The following 21 elemental crystals are listed with their Young's modulus and bulk modulus, as calculated with PBE in the program GPAW 26.7.0.

| crystal | Young's modulus (GPa) | bulk modulus (GPa) |
|---|---|---|
| C (diamond) | 1112.81 | 435 |
| Rh (fcc) | 378.39 | 254 |
| Rh (hcp) | 270.19 | 252 |
| Ni (I4/mmm) | 212.56 | 203 |
| Si (R-3) | 147.73 | 80 |
| Cu (hcp) | 129.11 | 137 |
| Si (Cmcm) | 117.73 | 77 |
| Ge (P4_32_12) | 100.16 | 52 |
| Ge (R-3) | 94.39 | 55 |
| Zr (hcp) | 91.39 | 94 |
| Ge (Cmcm) | 85.94 | 52 |
| Ag (hcp) | 75.81 | 91 |
| Ag (P6_3/mmc) | 75.40 | 91 |
| Au (hcp) | 68.13 | 137 |
| Ge (Pm-3m) | 64.08 | 70 |
| Sc (fcc) | 58.81 | 51 |
| Te (P3_121) | 37.28 | 22 |
| Te (Pm-3m) | 33.07 | 51 |
| Pb (fcc) | 31.77 | 40 |
| Sr (fcc) | 15.42 | 12 |
| S (P3_221) | 10.29 | 7 |

As a rule, the crystals with the higher bulk modulus are also those whose Young's modulus is higher. The trend does not hold everywhere. Compared with Ge (P4_32_12), Au has a higher bulk modulus (137 GPa against 52 GPa), but its Young's modulus is lower (68.13 GPa against 100.16 GPa). The same holds for Ag (P6_3/mmc) and Ge (R-3): although Ag (P6_3/mmc) has a higher bulk modulus, 91 GPa compared with 55 GPa, its Young's modulus (75.40 GPa) is lower than that of Ge (R-3) (94.39 GPa).